We calculated the degree of spin polarisation near the Fermi level, net spin moment per atom and density of states near the Fermi level of 9 crystals that contain molybdenum with LDA, using VASP 6.6.1. The results are shown in the table below. The crystal structures used here were relaxed beforehand with a different method, PBEsol. The column with the mean atomic mass is different from the others, because it depends only on the formula and not on any calculation.

\begin{tabular}{lrrrr}
\hline
crystal & degree of spin polarisation (\%) & mean atomic mass (u) & net moment per atom (μB) & DOS within 0.2 eV of the Fermi level (states/eV per atom) \\
\hline
Fe2MoB4 (Immm) & 54 & 35.8 & 0.178 & 0.6 \\
MnMoB8 (P2/m) & 23 & 23.7 & 0.051 & 0.2 \\
Co2NiMo2 (I4/mmm) & 47 & 73.7 & 0.473 & 1.2 \\
CoMo3 (Pm-3n) & 16 & 86.7 & 0.185 & 1.3 \\
Sr2NiMoSe6 (Fm-3m) & 11 & 80.4 & 0.080 & 0.9 \\
Co6WMo (P-6m2) & 0 & 79.2 & 0.104 & 1.0 \\
ZrMn2Ru4Mo (R-3m) & 51 & 87.7 & 0.978 & 0.8 \\
ZrIrMo2Si4 (Pm) & 3 & 73.5 & 0.050 & 0.8 \\
Cd2MoSiO6 (Fm-3m) & 20 & 44.5 & 0.098 & 0.4 \\
\hline
\end{tabular}

In this table, a higher density of states near the Fermi level mostly comes with a higher mean atomic mass. We should read this as a tendency, since not every pair of crystals follows it. One exception is given by Co2NiMo2 and ZrMn2Ru4Mo, with values of density of states near the Fermi level of 1.2 states/eV per atom and 0.8 states/eV per atom and values of mean atomic mass of 73.7 u and 87.7 u. Here the crystal with the higher density of states near the Fermi level, Co2NiMo2, has the lower mean atomic mass.

It helps to compare groups. Among the 3 crystals that contain cobalt, the density of states near the Fermi level averages 1.2 states/eV per atom, whereas the remaining crystals average 0.6 states/eV per atom. The density of states near the Fermi level spans a range from 0.2 states/eV per atom for MnMoB8 up to 1.3 states/eV per atom for CoMo3. These are the lowest and highest values in the table.